Data brief: density, maximum atomic spin moment and mean nearest-neighbour distance of crystals of three elements

The density, maximum atomic spin moment and mean nearest-neighbour distance of 12 crystals of three elements were computed at the PBEsol level with the unnamed code. The table below gives the results. Unlike the other columns, the mean atomic mass came from the formula rather than from the calculations.

```json
[
  {"crystal": "Co2RhW (P4/mmm)", "density (g/cm³)": 13.81, "max. spin moment of an atom (μB)": 0.34, "mean atomic mass (u)": 101.15, "mean nearest-neighbour distance (Å)": 2.5703},
  {"crystal": "VZn2Ge (P4/mmm)", "density (g/cm³)": 7.70, "max. spin moment of an atom (μB)": 0.53, "mean atomic mass (u)": 63.58, "mean nearest-neighbour distance (Å)": 2.6282},
  {"crystal": "Hf3VCo4 (Im-3m)", "density (g/cm³)": 11.87, "max. spin moment of an atom (μB)": 1.51, "mean atomic mass (u)": 102.77, "mean nearest-neighbour distance (Å)": 2.6534},
  {"crystal": "Fe3Co10Pd (P3m1)", "density (g/cm³)": 9.39, "max. spin moment of an atom (μB)": 2.28, "mean atomic mass (u)": 61.66, "mean nearest-neighbour distance (Å)": 2.4464},
  {"crystal": "Ca3VS4 (Pm-3m)", "density (g/cm³)": 3.04, "max. spin moment of an atom (μB)": 2.49, "mean atomic mass (u)": 37.43, "mean nearest-neighbour distance (Å)": 2.7337},
  {"crystal": "Nd2SeO2 (P-3m1)", "density (g/cm³)": 7.22, "max. spin moment of an atom (μB)": 2.87, "mean atomic mass (u)": 79.89, "mean nearest-neighbour distance (Å)": 2.4543},
  {"crystal": "FeCo2Pd4 (R-3m)", "density (g/cm³)": 10.78, "max. spin moment of an atom (μB)": 2.90, "mean atomic mass (u)": 85.63, "mean nearest-neighbour distance (Å)": 2.5935},
  {"crystal": "HfMn5As4 (Cm)", "density (g/cm³)": 8.63, "max. spin moment of an atom (μB)": 2.98, "mean atomic mass (u)": 75.29, "mean nearest-neighbour distance (Å)": 2.4432},
  {"crystal": "Ca2Mn2O5 (Pbam)", "density (g/cm³)": 4.40, "max. spin moment of an atom (μB)": 3.00, "mean atomic mass (u)": 30.00, "mean nearest-neighbour distance (Å)": 1.9985},
  {"crystal": "BaMn2Sn2 (I4/mmm)", "density (g/cm³)": 6.61, "max. spin moment of an atom (μB)": 3.60, "mean atomic mass (u)": 96.93, "mean nearest-neighbour distance (Å)": 2.8615},
  {"crystal": "MnCd3Se4 (Pmm2)", "density (g/cm³)": 5.47, "max. spin moment of an atom (μB)": 4.03, "mean atomic mass (u)": 88.51, "mean nearest-neighbour distance (Å)": 2.5587},
  {"crystal": "GdAl8Fe4 (I4/mmm)", "density (g/cm³)": 5.35, "max. spin moment of an atom (μB)": 6.91, "mean atomic mass (u)": 45.88, "mean nearest-neighbour distance (Å)": 2.5629}
]
```

The density was highest for Co2RhW, with 13.81 g/cm³, and lowest for Ca3VS4, with 3.04 g/cm³. Crystals with a higher density mostly had a higher mean atomic mass as well. Fe3Co10Pd and MnCd3Se4 went against this tendency. Fe3Co10Pd had the higher density (9.39 g/cm³ against 5.47 g/cm³), yet its mean atomic mass (61.66 u) was lower than that of MnCd3Se4 (88.51 u). MnCd3Se4 came out less dense than Fe3Co10Pd while having heavier atoms. Each atom occupied 26.89 Å³ in MnCd3Se4 against 10.91 Å³ in Fe3Co10Pd, and with density given by mean atomic mass over volume per atom, that accounted for the result. The comparison of HfMn5As4 with BaMn2Sn2 also went against the tendency: with the higher density of the two (8.63 g/cm³ against 6.61 g/cm³), HfMn5As4 still had the lower mean atomic mass (75.29 u against 96.93 u). Despite heavier atoms, BaMn2Sn2 fell below HfMn5As4 in density. The larger volume per atom of BaMn2Sn2, 24.36 Å³ against 14.48 Å³, explained this, as density is the mean atomic mass over the volume per atom. Averaged over the 4 crystals that contain cobalt, the density was 11.46 g/cm³, against 6.05 g/cm³ for the rest.